**Maximum shift of a host atom and outward shift of the neighbours of point defects in crystals that contain nitrogen**

The maximum shift of a host atom and outward shift of the neighbours of 9 point defects in crystals that contain nitrogen were computed with SevenNet-0 in SevenNet. The table collects the results.

| crystal | crystal structure | defect | max. shift of a host atom (Å) | mean outward shift of neighbours (Å) |
|---|---|---|---|---|
| WMoN2 | P6_3/mmc | Mo-on-W antisite, cell of 32 atoms | 0.02 | 0.006 |
| Al2GaIn3N6 | P3m1 | Ga-on-Al antisite (site 1 of 2), cell of 36 atoms | 0.06 | 0.059 |
| TaNbN2 | P31m | N vacancy (next to 3 Nb and 2 Ta), cell of 35 atoms | 0.17 | -0.020 |
| Si3N4 | P31c | N vacancy (site 4 of 4), cell of 27 atoms | 0.15 | -0.144 |
| Si3GeSn2N8 | Pm | Ge-on-Sn antisite (site 1 of 2), cell of 28 atoms | 0.21 | -0.157 |
| Al4GaInN6 | P3m1 | N vacancy (site 2 of 6), cell of 35 atoms | 0.24 | 0.147 |
| SiGeN2O | Cm | Si vacancy, cell of 29 atoms | 0.30 | 0.072 |
| Y2ScInN4 | R3m | N vacancy (next to 6 Y), cell of 31 atoms | 0.09 | 0.081 |
| Al2GaN3 | Cm | N vacancy (site 4 of 6), cell of 23 atoms | 0.04 | -0.024 |

In this set, the outward shift of the neighbours does not follow the maximum shift of a host atom in any clear way. Of all entries, the N vacancy in Al4GaInN6 has the largest outward shift of the neighbours (0.147 Å). The Ge-on-Sn antisite in Si3GeSn2N8 has the smallest (-0.157 Å).